# Density and longitudinal speed of sound across crystals of space group Imm2

Below you'll find 16 crystals of space group Imm2 with their density and longitudinal speed of sound. These are calculated values. The method was PET-OMat-S, run in UPET. The mean atomic mass was not calculated. It is read off from the formula of each crystal.

```json
[
  {"crystal": "Si9C", "density (g/cm³)": 2.4, "longitudinal speed of sound (km/s)": 8.720, "mean atomic mass (u)": 26.48},
  {"crystal": "TiSnP2N6", "density (g/cm³)": 3.8, "longitudinal speed of sound (km/s)": 8.253, "mean atomic mass (u)": 31.26},
  {"crystal": "TaNbV2O8", "density (g/cm³)": 6.0, "longitudinal speed of sound (km/s)": 7.188, "mean atomic mass (u)": 41.98},
  {"crystal": "Al2NiCu", "density (g/cm³)": 5.6, "longitudinal speed of sound (km/s)": 6.224, "mean atomic mass (u)": 44.05},
  {"crystal": "CoNiIrSi6", "density (g/cm³)": 6.4, "longitudinal speed of sound (km/s)": 5.973, "mean atomic mass (u)": 53.15},
  {"crystal": "Zn3SeS2", "density (g/cm³)": 4.4, "longitudinal speed of sound (km/s)": 4.902, "mean atomic mass (u)": 56.54},
  {"crystal": "LaPrAl2Si2", "density (g/cm³)": 4.8, "longitudinal speed of sound (km/s)": 5.621, "mean atomic mass (u)": 64.99},
  {"crystal": "Ga3As2P", "density (g/cm³)": 4.7, "longitudinal speed of sound (km/s)": 5.003, "mean atomic mass (u)": 65.00},
  {"crystal": "Nb3AsP2", "density (g/cm³)": 6.9, "longitudinal speed of sound (km/s)": 6.689, "mean atomic mass (u)": 69.26},
  {"crystal": "NiCuRh", "density (g/cm³)": 10.1, "longitudinal speed of sound (km/s)": 5.268, "mean atomic mass (u)": 75.05},
  {"crystal": "MgCdHg3S5", "density (g/cm³)": 5.7, "longitudinal speed of sound (km/s)": 3.590, "mean atomic mass (u)": 89.88},
  {"crystal": "LaYRh2As2", "density (g/cm³)": 7.6, "longitudinal speed of sound (km/s)": 4.253, "mean atomic mass (u)": 97.25},
  {"crystal": "MgCdHg3Se5", "density (g/cm³)": 6.3, "longitudinal speed of sound (km/s)": 3.150, "mean atomic mass (u)": 113.33},
  {"crystal": "Hg5TeSe2S2", "density (g/cm³)": 7.4, "longitudinal speed of sound (km/s)": 2.848, "mean atomic mass (u)": 135.26},
  {"crystal": "MgCdHg3Te5", "density (g/cm³)": 6.3, "longitudinal speed of sound (km/s)": 2.844, "mean atomic mass (u)": 137.65},
  {"crystal": "Hg5Te4Se", "density (g/cm³)": 7.4, "longitudinal speed of sound (km/s)": 2.618, "mean atomic mass (u)": 159.23}
]
```

Si9C has the highest longitudinal speed of sound in the table, at 8.720 km/s. Hg5Te4Se has the lowest, at 2.618 km/s. Crystals with a higher longitudinal speed of sound mostly have a lower mean atomic mass. It is a tendency, not a strict rule. Compare Nb3AsP2 with Zn3SeS2. Nb3AsP2 has the higher longitudinal speed of sound of the two, 6.689 km/s against 4.902 km/s. Its mean atomic mass is still higher, 69.26 u against 56.54 u. The 5 crystals that contain mercury have a mean longitudinal speed of sound of 3.010 km/s. The others average 6.190 km/s. The series MgCdHg3S5 3.590 km/s, MgCdHg3Se5 3.150 km/s, MgCdHg3Te5 2.844 km/s changes only one element, down the periodic table. The longitudinal speed of sound falls throughout.